### Surface energy and minimum direct gap calculated for films with (110) faces

For 16 films with (110) faces, the surface energy and minimum direct gap were obtained from r2SCAN calculations in GPAW 26.7.0 and are collected in the following table.

```
crystal,crystal structure,film,surface energy (J/m²),minimum direct gap (eV)
Cs2IBr(110),P4/mmm,12.4 Å,0.14,4.4
HgSe(110),zinc blende,4.3 Å,0.16,1.4
Cs2SiF6(110),Fm-3m,6.3 Å,0.18,7.4
CdSe(110),zinc blende,4.3 Å,0.31,2.2
ZrSnS4(110),Imma,7.7 Å,0.43,1.2
CaC2(110),I4/mmm,8.1 Å,0.46,2.3
MgTe2(110),Pa-3,7.4 Å,0.50,1.2
CuInS2(110),I-42d,9.7 Å,0.52,0.9
Ga2SeS(110),Pmn2_1,10.4 Å,0.52,1.8
Li2S(110),antifluorite,4.0 Å,0.54,4.0
ZnS(110),zinc blende,9.5 Å,0.55,3.0
TiO2(110),rutile,13.0 Å,0.61,2.5
AlSb(110),zinc blende,8.7 Å,0.65,1.6
GaAs(110),zinc blende,10.1 Å,0.72,1.5
GaP(110),zinc blende,11.7 Å,0.90,2.1
BP(110),zinc blende,6.4 Å,2.07,1.8
```

No consistent trend linking the minimum direct gap to the surface energy can be identified from the values listed.